Computed density of states near the Fermi level and work function for a set of films that contain niobium

The density of states near the Fermi level and work function in this table belong to 11 films that contain niobium and result from calculations with PBEsol in GPAW 26.7.0. The crystal structures were relaxed with r2SCAN before these calculations.

```
crystal          crystal structure    film  DOS within 0.2 eV of the Fermi level (states/eV per atom)  work function (eV)
TaNbAsP(010)                  Imm2   5.1 Å                                                      0.896                4.52
Ti2NbWO8(001)                 Immm   3.4 Å                                                      0.655                4.90
Nb3S4(0001)                 P6_3/m   8.4 Å                                                      0.655                4.49
NbS(10-10)               NiAs type  11.3 Å                                                      0.646                4.28
TaNbC2(11-20)                P-6m2   7.4 Å                                                      0.539                4.21
TiNbGe4(110)                  F222   6.5 Å                                                      0.517                4.43
Ta3NbC4(010)                  C2/m   7.9 Å                                                      0.480                4.07
NbN(10-10)               NiAs type  12.8 Å                                                      0.446                3.57
HfNbC2(110)                 P4/mmm   4.5 Å                                                      0.333                3.40
HfTaNbC3(100)                 Imm2   9.5 Å                                                      0.330                3.86
NbWSi2C4(11-20)               P3m1   4.7 Å                                                      0.263                4.41
```

- In general, a higher density of states near the Fermi level goes with a larger work function in this table.
- The tendency breaks for Ta3NbC4(010) and NbWSi2C4(11-20). With 0.480 states/eV per atom against 0.263 states/eV per atom, the density of states near the Fermi level of Ta3NbC4(010) is higher, yet its work function (4.07 eV) is smaller than that of NbWSi2C4(11-20) (4.41 eV).
- The trend also fails for NbS(10-10) and TiNbGe4(110). Here NbS(10-10) reaches a higher density of states near the Fermi level than TiNbGe4(110) does (0.646 states/eV per atom and 0.517 states/eV per atom), while the work function of NbS(10-10) is smaller than that of TiNbGe4(110) (4.28 eV and 4.43 eV).
- Ti2NbWO8(001) has the largest work function in the table, 4.90 eV, and HfNbC2(110) has the smallest, 3.40 eV.